### Volume per atom, electronic permittivity and shear modulus of crystals that contain oxygen

Calculations with PBEsol in VASP provide the volume per atom, electronic permittivity and shear modulus of the 16 crystals that contain oxygen shown in the table below.

\begin{tabular}{lrrr}
\hline
crystal & volume per atom (Å³) & electronic relative permittivity & shear modulus (GPa) \\
\hline
RbKTc2O8 (I-4) & 17.66 & 2.777 & 10 \\
Ti2GeO6 (C2) & 17.10 & 3.425 & 12 \\
PbGeO3 (C2/m) & 13.77 & 6.415 & 19 \\
LaCuO2 (P6\_3/mmc) & 17.69 & 4.917 & 27 \\
RbLaO2 (R-3m) & 19.29 & 3.839 & 37 \\
LaYO3 (P3m1) & 14.62 & 4.708 & 40 \\
VIn2PO8 (Amm2) & 12.87 & 3.739 & 46 \\
Na2WSnO6 (R-3) & 11.78 & 4.780 & 58 \\
CaMgSn2O6 (R3) & 12.28 & 3.928 & 65 \\
ScInO3 (R3c) & 12.20 & 4.800 & 70 \\
Sr2TiPbO6 (Fm-3m) & 13.36 & 5.581 & 74 \\
CeO2 (fluorite) & 13.11 & 7.821 & 81 \\
PbTiO3 (cubic perovskite) & 12.06 & 8.636 & 99 \\
ZrO2 (Pca2\_1) & 11.24 & 5.522 & 105 \\
Na2TaNbO6 (P4/m) & 11.90 & 5.785 & 111 \\
Si2GeSnO8 (C2/m) & 9.26 & 3.984 & 146 \\
\hline
\end{tabular}

The shear modulus ranges from 10 GPa for RbKTc2O8 to 146 GPa for Si2GeSnO8. The volume per atom and the shear modulus move in opposite directions in most cases, though not in every pair of crystals. CeO2 departs from this tendency. Its volume per atom is larger than that of Na2WSnO6 (13.11 Å³ against 11.78 Å³), yet its shear modulus is higher (81 GPa against 58 GPa). The 3 crystals that contain lanthanum have a mean shear modulus of 35 GPa, compared with 69 GPa for the remainder.